The table below lists the density, Young's modulus, mean nearest-neighbour distance and elastic constant C12 of 9 crystals of space group Pm-3m, all calculated with PBE in CP2K 2026.2.

| crystal | density (g/cm³) | Young's modulus (GPa) | mean nearest-neighbour distance (Å) | C12 (GPa) |
|---|---|---|---|---|
| Sc3AlC | 3.153 | 197.5 | 2.440 | 42 |
| Sc3PbC | 6.169 | 182.8 | 2.473 | 42 |
| Sc3PbB | 5.706 | 153.6 | 2.535 | 26 |
| Ca3BiN | 4.780 | 109.4 | 2.665 | 25 |
| Sc3AlSi | 2.564 | 98.7 | 2.693 | 7 |
| La3PbC | 7.204 | 96.1 | 2.855 | 31 |
| Sc3AlGe | 3.076 | 92.0 | 2.718 | 6 |
| Li3AuO | 6.223 | 81.5 | 2.147 | 36 |
| Sn | 6.544 | 36.3 | 3.111 | 16 |

A steady fall of the elastic constant C12 is seen in Sc3AlC 42 GPa, Sc3AlSi 7 GPa, Sc3AlGe 6 GPa, a series whose members differ only in one element taken from successive rows of the same group. The mean nearest-neighbour distance and the elastic constant C12 broadly move in opposite directions. Where the mean nearest-neighbour distance is larger, the elastic constant C12 is usually lower. Comparing La3PbC with Ca3BiN shows a departure from the tendency: La3PbC has the larger mean nearest-neighbour distance (2.855 Å versus 2.665 Å) but the higher elastic constant C12 (31 GPa versus 25 GPa).